# Computed change in volume per atom and distance to the site's neighbours of selenium-doped crystals

The change in volume per atom and distance to the site's neighbours of 6 selenium-doped crystals were calculated with r2SCAN+D3(BJ) in the unnamed plane-wave code and are gathered in the table that follows.

```
crystal,crystal structure,defect,change in volume (%),mean distance to neighbours (Å)
NbN,NiAs type,"Se-doped, cell of 36 atoms",3.77,2.40
Sb2S3,Pnma,"Se-doped, cell of 40 atoms",0.56,2.74
Pt3Te4,R-3m,"Se-doped, cell of 28 atoms",-0.88,2.58
MgSiO3,Pnma,"Se-doped, cell of 40 atoms",6.34,2.27
Bi2Te2S,R-3m,"Se-doped, cell of 35 atoms",-0.75,2.85
MoS2,P6_3/mmc,"Se-doped, cell of 24 atoms",0.97,2.52
```

The change in volume per atom and the distance to the site's neighbours largely move against each other, and a smaller distance to the site's neighbours is found mostly among the crystals whose change in volume per atom is larger. Among the crystals that break the pattern are Se-doped Sb2S3 and Se-doped Pt3Te4, where a larger change in volume per atom for Se-doped Sb2S3 (0.56 % against -0.88 %) goes with a larger distance to the site's neighbours (2.74 Å against 2.58 Å). At 2.85 Å, the distance to the site's neighbours of Se-doped Bi2Te2S is the largest listed, whereas that of Se-doped MgSiO3, at 2.27 Å, is the smallest.